This table contains calculated Young's modulus, Poisson's ratio and mean nearest-neighbour distance for 10 crystals that contain oxygen. Method: CHGNet 0.3.0. Program: the chgnet package. The mean atomic mass follows directly from the formula of each crystal and is not a result of the calculations.

```
crystal,structure,Young's modulus (GPa),Poisson's ratio,mean nearest-neighbour distance (Å),mean atomic mass (u)
TiAg2MoO6,P4/mmm,164.9,0.3336,2.0694,45.56
Sr3HfNb2O9,P4/mmm,141.7,0.3394,2.2081,51.41
BaTaO3,cubic perovskite,123.4,0.3550,2.2372,73.26
Gd2O3,R-3c,115.0,0.3425,2.2801,72.50
SnSO,P2_13,95.8,0.3488,2.3259,55.59
Hf2TiMoO8,P2,89.9,0.3959,2.0012,52.40
Sr3CoIrO6,R-3c,80.9,0.3494,2.1788,55.46
SrCdO2,P4/mmm,75.3,0.3618,2.3312,58.01
ZnCdO2,Cm,69.0,0.3882,2.0705,52.45
CoCO3,R-3c,15.3,0.4510,1.4667,23.79
```

Of all entries, CoCO3 has the highest Poisson's ratio, 0.4510, and TiAg2MoO6 the lowest Poisson's ratio, 0.3336. Crystals with a higher Poisson's ratio tend to have a lower Young's modulus.

Against the trend, BaTaO3, although its Poisson's ratio (0.3550) is higher than that of SnSO (0.3488), has a Young's modulus of 123.4 GPa, which is higher than the 95.8 GPa of SnSO. Hf2TiMoO8 and SrCdO2 also depart from the tendency. Hf2TiMoO8 has the higher Poisson's ratio (0.3959 vs. 0.3618) but the higher Young's modulus (89.9 GPa vs. 75.3 GPa).